This section looks at 15 crystals that contain rhodium. For each of them, the Drude plasma energy and volume per atom were calculated with PBEsol, using the unnamed code.

| crystal | structure | Drude plasma energy (eV) | volume per atom (Å³) |
|---|---|---|---|
| TiCuRhW | P4mm | 3.689 | 14.12 |
| Pt3Rh | Cmmm | 7.953 | 14.66 |
| In2Rh | I4/mcm | 6.625 | 19.54 |
| Ti2CuRh | P4/mmm | 4.075 | 14.18 |
| Al2NiRh | Heusler | 6.477 | 12.57 |
| Rh2P | antifluorite | 6.776 | 13.73 |
| RhRu | P-3m1 | 7.527 | 13.43 |
| NbAlRhW | P4mm | 4.169 | 15.29 |
| In2Rh | antifluorite | 7.134 | 20.71 |
| Ag2RhIr | P3m1 | 5.710 | 15.10 |
| MgRh | CsCl type | 6.988 | 14.65 |
| PtRh | P4/nmm | 7.567 | 14.27 |
| AgRh | P3m1 | 5.549 | 15.00 |
| Al3CuPtRh | P4mm | 5.025 | 13.47 |
| BaRh2 | cubic Laves | 3.798 | 19.48 |

The volume per atom ranges from 12.57 Å³ for Al2NiRh up to 20.71 Å³ for In2Rh (antifluorite). In this table, there is no clear relation between the volume per atom and the Drude plasma energy. The Drude plasma energy of TiCuRhW is 3.689 eV and that of PtRh is 7.567 eV, a clear difference, even though their volume per atom is nearly the same (14.12 Å³ and 14.27 Å³).